We calculated the change in volume per atom and distance to the site's neighbours of 11 point defects in crystals that contain aluminium with PBE, using VASP. The results are collected in the table.

```
crystal     crystal structure                                                                defect  change in volume (%)  mean distance to neighbours (Å)
ZrAl3                  I4/mmm                                                              4.17% Ga                   0.0                            2.947
Al                        fcc                                                              12.5% In                   8.4                            2.934
PrYAl4                  F-43m                                                                25% Ge                  -1.1                            2.817
InAlSb2                   R3m                                                              14.3% Si                   0.7                            2.700
Cr4AlCuS8               F-43m                                            Br-doped, cell of 28 atoms                   1.0                            2.578
Al4InAs2P3                R3m                                            Ge-doped, cell of 30 atoms                   1.1                            2.487
Ti3AlC2              P6_3/mmc                                             N-doped, cell of 48 atoms                  -0.4                            2.127
ScAlMgO4                  R3m  Sn-doped, +0.5% biaxial strain in the (0001) plane, cell of 28 atoms                   3.1                            2.102
Al2Ga4PN5                P3m1                                                                 20% O                   2.7                            1.992
Al4GaN5                   R3m                                                                  5% O                   0.2                            1.980
AlCuO2               P6_3/mmc                                            Ge-doped, cell of 32 atoms                   2.4                            1.979
```

- The change in volume per atom did not follow the distance to the site's neighbours in any clear way here.
- With almost equal distances to the site's neighbours (2.947 Å and 2.934 Å), ZrAl3 with 4.17% Ga and Al with 12.5% In still came out with clearly different changes in volume per atom, 0.0 % and 8.4 %.
- ZrAl3 with 4.17% Ga came out with the largest distance to the site's neighbours, 2.947 Å, while Ge-doped AlCuO2 had the smallest distance to the site's neighbours, 1.979 Å.